## The lattice parameter a, lattice parameter b, formation energy and density of crystals of space group Pm that contain carbon from calculation

For 6 crystals of space group Pm that contain carbon, the lattice parameter a, lattice parameter b, formation energy and density were computed with GPAW 26.7.0 using LDA. The values are collected in the table below.

| crystal | a (Å) | b (Å) | formation energy (eV/atom) | density (g/cm³) |
|---|---|---|---|---|
| TaSiC2 | 5.655 | 3.18 | 0.059 | 8.2 |
| Si3GeSnC3 | 5.631 | 3.30 | 0.274 | 4.8 |
| Si3Ge4C | 6.450 | 3.69 | 0.299 | 4.4 |
| Si3Ge8C | 6.600 | 3.80 | 0.203 | 4.8 |
| Ge8Sn3C | 7.038 | 3.95 | 0.247 | 5.8 |
| Ge8Pb3C | 7.362 | 3.99 | 0.362 | 7.1 |

Where the lattice parameter b is larger, the lattice parameter a is usually larger too. The tendency is not without exceptions. Thus Si3GeSnC3 has a larger lattice parameter b than TaSiC2 (3.30 Å against 3.18 Å), yet its lattice parameter a is smaller: 5.631 Å compared with 5.655 Å. Within this set, Ge8Pb3C shows the largest lattice parameter a and Si3GeSnC3 the smallest.